Using GFN1-xTB in tblite, we calculate the change in volume per atom and distance to the site's neighbours for each of 15 point defects in crystals that contain gallium. The table shows the values.

```
crystal        crystal structure                                                                defect  change in volume (%)  mean distance to neighbours (Å)
GaInP2                    Pmn2_1  Pb-doped, −2.25% biaxial strain in the (001) plane, cell of 32 atoms                   1.9                             2.63
AlGa2In2P5                    Cm                                            Se-doped, cell of 30 atoms                   1.9                             2.55
AlGa5As4P2                  Pmm2                                            Si-doped, cell of 24 atoms                   0.2                             2.32
Al2Ga4As3P3                   Pm                                            Sn-doped, cell of 24 atoms                   2.8                             2.59
GaAl3As4                      Pm                                            Si-doped, cell of 32 atoms                   0.3                             2.35
Al2GaIn2P5                   R3m                                             S-doped, cell of 30 atoms                   1.0                             2.50
GaAs                       I-4m2     Zn-doped, −3% biaxial strain in the (001) plane, cell of 32 atoms                   0.2                             2.50
Al4Ga2As5P                  P3m1                                            Te-doped, cell of 36 atoms                   2.8                             2.64
GaIn2P3                     P3m1                                            Mg-doped, cell of 24 atoms                  -1.1                             2.47
Al4GaAs5                      Cm                                                                25% Cd                   7.0                             2.76
Ga5As3P2                     R3m                                            Se-doped, cell of 30 atoms                   1.6                             2.59
Ga5InAs6                    P3m1                                            Zn-doped, cell of 48 atoms                  -0.1                             2.51
Ga2In3As3P2                  R3m                                                              16.7% Si                   0.8                             2.56
AlGa4As5                     I-4                                             S-doped, cell of 30 atoms                   1.5                             2.52
Al3Ga2InAs3P3                 Cm                                             S-doped, cell of 36 atoms                   0.0                             2.51
```

Al4GaAs5 with 25% Cd has the largest change in volume per atom in the table, 7.0 %, and Mg-doped GaIn2P3 has the smallest change in volume per atom, -1.1 %. As a tendency, the table pairs a larger distance to the site's neighbours with a larger change in volume per atom. The tendency does not hold for Zn-doped Ga5InAs6 and Si-doped GaAl3As4. Although Zn-doped Ga5InAs6 has the larger distance to the site's neighbours of the two, 2.51 Å against 2.35 Å, its change in volume per atom of -0.1 % is smaller than the 0.3 % of Si-doped GaAl3As4. A second exception involves Mg-doped GaIn2P3 and Si-doped AlGa5As4P2: Mg-doped GaIn2P3 has the larger distance to the site's neighbours (2.47 Å against 2.32 Å), yet its change in volume per atom is smaller than that of Si-doped AlGa5As4P2 (-1.1 % against 0.2 %).